Density and effective electron mass: calculated values for crystals of space group F-43m

The table lists the density and effective electron mass of 11 crystals of space group F-43m, calculated with LDA in CP2K. Whether every crystal listed here can actually be made is not settled by such calculations, and some are known only on paper.

<table>
<tr><th>crystal</th><th>density (g/cm³)</th><th>electron mass (mₑ)</th></tr>
<tr><td>CsRbTeI6</td><td>4.96</td><td>0.19</td></tr>
<tr><td>SiGeO4</td><td>2.50</td><td>0.53</td></tr>
<tr><td>CsRbScTlCl6</td><td>3.69</td><td>1.20</td></tr>
<tr><td>ZnIn4CdO8</td><td>6.93</td><td>0.17</td></tr>
<tr><td>SnSiO4</td><td>2.71</td><td>0.48</td></tr>
<tr><td>SiCO4</td><td>2.19</td><td>0.75</td></tr>
<tr><td>ZrSiO4</td><td>2.22</td><td>0.63</td></tr>
<tr><td>RbKAlAgF6</td><td>4.39</td><td>0.64</td></tr>
<tr><td>CsRbAgSbCl6</td><td>3.90</td><td>0.35</td></tr>
<tr><td>TiSiO4</td><td>1.93</td><td>3.25</td></tr>
<tr><td>Mg4SiSnO8</td><td>4.34</td><td>0.34</td></tr>
</table>

Sorted by density, the crystals fall roughly into the reverse order by effective electron mass. A higher density usually comes with a smaller effective electron mass. CsRbScTlCl6 and ZrSiO4 run against this tendency. Although the density of CsRbScTlCl6 is higher, 3.69 g/cm³ as against 2.22 g/cm³, its effective electron mass (1.20 mₑ) is larger than that of ZrSiO4 (0.63 mₑ). The mean density is 2.65 g/cm³ for the 6 crystals that contain silicon and 4.77 g/cm³ for all others.